For 16 point defects in crystals that contain cadmium we calculated the maximum shift of a host atom, gap between filled and empty levels and defect formation energy with r2SCAN, using the unnamed plane-wave code, and the results are collected in the table below.

```json
[
  {"crystal": "NaCdSb", "crystal structure": "Pnma", "defect": "Na vacancy, cell of 23 atoms", "max. shift of a host atom (Å)": 0.104, "gap between filled and empty levels (eV)": 0.00, "defect formation energy (eV)": 1.57},
  {"crystal": "MgCdS2", "crystal structure": "P3m1", "defect": "S vacancy (next to 1 Cd and 3 Mg), cell of 35 atoms", "max. shift of a host atom (Å)": 0.848, "gap between filled and empty levels (eV)": 2.30, "defect formation energy (eV)": 4.04},
  {"crystal": "Cd3Hg2S5", "crystal structure": "R3m", "defect": "S-on-Hg antisite (site 1 of 2), cell of 30 atoms", "max. shift of a host atom (Å)": 0.560, "gap between filled and empty levels (eV)": 0.75, "defect formation energy (eV)": 2.31},
  {"crystal": "Cd3TeSe2", "crystal structure": "Cmc2_1", "defect": "Te vacancy, cell of 35 atoms", "max. shift of a host atom (Å)": 1.074, "gap between filled and empty levels (eV)": 1.54, "defect formation energy (eV)": 2.96},
  {"crystal": "Cd6SnO8", "crystal structure": "Fm-3m", "defect": "Sn interstitial, cell of 31 atoms", "max. shift of a host atom (Å)": 0.101, "gap between filled and empty levels (eV)": 0.00, "defect formation energy (eV)": 2.13},
  {"crystal": "ZnCdTeSe", "crystal structure": "Cm", "defect": "Zn-on-Cd antisite (site 2 of 3), cell of 24 atoms", "max. shift of a host atom (Å)": 0.172, "gap between filled and empty levels (eV)": 0.61, "defect formation energy (eV)": 0.03},
  {"crystal": "Zn2CdHg3Se3S3", "crystal structure": "P31m", "defect": "S-on-Se antisite, cell of 36 atoms", "max. shift of a host atom (Å)": 0.095, "gap between filled and empty levels (eV)": 0.54, "defect formation energy (eV)": -0.10},
  {"crystal": "Ga2CdO4", "crystal structure": "spinel", "defect": "Cd-on-Ga antisite, cell of 28 atoms", "max. shift of a host atom (Å)": 0.234, "gap between filled and empty levels (eV)": 0.00, "defect formation energy (eV)": 3.98},
  {"crystal": "CrAl3Cd2S8", "crystal structure": "R-3m", "defect": "N interstitial, cell of 29 atoms", "max. shift of a host atom (Å)": 0.608, "gap between filled and empty levels (eV)": 1.25, "defect formation energy (eV)": 2.75},
  {"crystal": "Cd5SeS4", "crystal structure": "R3m", "defect": "S vacancy (site 1 of 4), cell of 29 atoms", "max. shift of a host atom (Å)": 0.617, "gap between filled and empty levels (eV)": 1.43, "defect formation energy (eV)": 3.13},
  {"crystal": "Zn3CdAs8", "crystal structure": "C222", "defect": "Cd-on-Zn antisite (site 2 of 2), cell of 24 atoms", "max. shift of a host atom (Å)": 0.127, "gap between filled and empty levels (eV)": 0.67, "defect formation energy (eV)": 0.10},
  {"crystal": "Mg3Cd3Te2S4", "crystal structure": "Pm", "defect": "S vacancy (next to 3 Cd and 1 Mg), cell of 23 atoms", "max. shift of a host atom (Å)": 0.712, "gap between filled and empty levels (eV)": 0.99, "defect formation energy (eV)": 3.18},
  {"crystal": "Zn2CdO3", "crystal structure": "Cmc2_1", "defect": "Cd vacancy, cell of 23 atoms", "max. shift of a host atom (Å)": 0.414, "gap between filled and empty levels (eV)": 0.00, "defect formation energy (eV)": 5.00},
  {"crystal": "CdCu2GeSe4", "crystal structure": "I-42m", "defect": "Ge-on-Cu antisite, cell of 32 atoms", "max. shift of a host atom (Å)": 0.260, "gap between filled and empty levels (eV)": 0.00, "defect formation energy (eV)": 2.32},
  {"crystal": "MgCdSe2", "crystal structure": "R3m", "defect": "Cd-on-Mg antisite, cell of 28 atoms", "max. shift of a host atom (Å)": 0.075, "gap between filled and empty levels (eV)": 1.79, "defect formation energy (eV)": 1.40},
  {"crystal": "ZnCd3Te2Se2", "crystal structure": "P3m1", "defect": "Te-on-Se antisite (next to 3 Cd and 1 Zn), cell of 32 atoms", "max. shift of a host atom (Å)": 0.130, "gap between filled and empty levels (eV)": 0.58, "defect formation energy (eV)": 0.54}
]
```

At one end of the range sits the Te vacancy in Cd3TeSe2, whose maximum shift of a host atom is 1.074 Å, and at the other end sits the Cd-on-Mg antisite in MgCdSe2, with 0.075 Å. On the whole, crystals with a higher defect formation energy also tend to have a larger maximum shift of a host atom, although the trend is not without exceptions. The Cd vacancy in Zn2CdO3 and the Te vacancy in Cd3TeSe2 go against this tendency: with a defect formation energy of 5.00 eV, the Cd vacancy in Zn2CdO3 exceeds the Te vacancy in Cd3TeSe2 (2.96 eV) in this respect, yet its maximum shift of a host atom, 0.414 Å, is smaller than that of the Te vacancy in Cd3TeSe2, 1.074 Å. The comparison of the Sn interstitial in Cd6SnO8 and the Zn-on-Cd antisite in ZnCdTeSe does not fit the tendency either, since the Sn interstitial in Cd6SnO8 has the higher defect formation energy, 2.13 eV against 0.03 eV, while its maximum shift of a host atom is smaller, 0.101 Å against 0.172 Å for the Zn-on-Cd antisite in ZnCdTeSe. The S vacancy in MgCdS2 and the Cd-on-Ga antisite in Ga2CdO4 differ little in defect formation energy, at 4.04 eV and 3.98 eV, but clearly in maximum shift of a host atom, at 0.848 Å and 0.234 Å. The mean maximum shift of a host atom is 0.573 Å among the 6 crystals that contain sulfur and 0.269 Å among those that do not.

All defects are taken as neutral, with energies referred to atoms exchanged with the pure elements.